The following 8 crystals that contain titanium are listed with their effective hole mass and minimum direct gap, as calculated in the unnamed plane-wave code with r2SCAN. All crystal structures come from a prior relaxation with PBE.

```
crystal    structure  hole mass (mₑ)  minimum direct gap (eV)
Sr2ZrTiO6     P4/mmm            1.40                      2.5
TiSnPb2O6       P4mm            0.66                      2.5
HfTiPb2O6       P4mm            0.57                      3.3
TiSiC2            Cm            0.89                      1.2
HfTi3O8         Immm            2.52                      2.5
Ti2SnPbO6     P4/mmm            0.44                      1.6
ZrTiPb2O6       P4mm            0.59                      3.3
SrTi2SnO6        R32            0.95                      1.6
```

HfTi3O8 has the largest effective hole mass in the table (2.52 mₑ), Ti2SnPbO6 the smallest (0.44 mₑ). Sorting by effective hole mass gives no clear pattern in minimum direct gap. The 4 crystals that contain lead have a mean effective hole mass of 0.56 mₑ, the others one of 1.44 mₑ. Some of these crystals exist only on paper. The calculations do not show whether each can be made.